Crystals that contain ruthenium: degree of spin polarisation near the Fermi level and maximum atomic spin moment

The following table covers 12 crystals that contain ruthenium. Their degree of spin polarisation near the Fermi level and maximum atomic spin moment are not measured values but results of optB88-vdW calculations that I carried out with SIESTA. Before these calculations, I relaxed the crystal structures with PBE.

```
crystal,structure,degree of spin polarisation (%),max. spin moment of an atom (μB)
Ru6GePb,P-6m2,0,0.1
Zr2CoNi2RuSi4,C222,10,0.4
AlCoRuGe,P4mm,3,0.4
CoRu3Si4,Pm,1,0.4
AlCoRuSn,P4mm,1,0.4
RuOs,Cmmm,9,0.6
Sr2NbRuO6,I4/m,73,0.7
Ba2TaRuO6,Fm-3m,80,0.7
Co2RhRu,P4/mmm,19,1.0
ZrRuPb2O6,I4/m,89,1.3
Sr2ZrRuO6,I4/m,95,1.4
CoRu,Cmmm,23,1.6
```

A larger maximum atomic spin moment usually goes together with a higher degree of spin polarisation near the Fermi level in this table. The tendency does not hold for CoRu and Ba2TaRuO6. The maximum atomic spin moment is 1.6 μB for CoRu and 0.7 μB for Ba2TaRuO6, so it is larger for CoRu, whereas the degree of spin polarisation near the Fermi level of CoRu (23 %) is lower than that of Ba2TaRuO6 (80 %). Among these crystals, the maximum atomic spin moment reaches its maximum of 1.6 μB for CoRu and its minimum of 0.1 μB for Ru6GePb.